**Work function and density of states near the Fermi level in films that contain molybdenum**

The table lists the work function and density of states near the Fermi level of 15 films that contain molybdenum, all calculated with PBEsol in GPAW 26.7.0. The calculations start from crystal structures that PBE has already relaxed.

| crystal | crystal structure | film | work function (eV) | DOS within 0.2 eV of the Fermi level (states/eV per atom) |
|---|---|---|---|---|
| TiNbMo2(001) | – | 10 Å, Nb at the surface | 3.782 | 1.15 |
| WMoSi4(100) | C2/m | 15.7 Å | 4.527 | 0.32 |
| VMoGe4(010) | P2_1/m | 6.9 Å | 4.608 | 0.74 |
| Ta5Mo2N7(11-20) | – | 10 Å, Mo at the surface | 4.554 | 0.45 |
| TaW2MoSi8(100) | – | 9 Å, Ta at the surface | 4.202 | 0.52 |
| TiMoC(11-20) | P3m1 | 7.5 Å | 3.601 | 0.80 |
| Mo2SiGe(100) | – | 10 Å, Mo at the surface | 4.338 | 0.79 |
| W2MoSi6(001) | Fmmm | 13.7 Å | 4.402 | 0.43 |
| VMoH(010) | Cm | 7.9 Å | 4.070 | 0.64 |
| TiAlMo2(001) | – | 10 Å, Al at the surface | 4.466 | 0.83 |
| TaMo(010) | – | 9 Å, Ta at the surface | 4.744 | 0.83 |
| MoSiGe(010) | P2_1/m | 3.4 Å | 4.611 | 0.56 |
| HfWMoSi2Ge(100) | – | 8 Å, Hf at the surface | 3.246 | 0.67 |
| TiMo(001) | P2_1/m | 10.1 Å | 3.477 | 1.32 |
| TiCoAuMo(110) | P4mm | 4.5 Å | 4.562 | 1.29 |

Knowing the density of states near the Fermi level of a crystal in this table tells us little about its work function. The density of states near the Fermi level is highest for TiMo(001) and lowest for WMoSi4(100): 1.32 states/eV per atom against 0.32 states/eV per atom. Splitting the table, we find a mean density of states near the Fermi level of 1.08 states/eV per atom among the 5 crystals that contain titanium and 0.59 states/eV per atom among the remaining ones. TiMoC(11-20) and Mo2SiGe(100) have nearly the same density of states near the Fermi level, 0.80 states/eV per atom and 0.79 states/eV per atom, yet their work function differs clearly: 3.601 eV against 4.338 eV.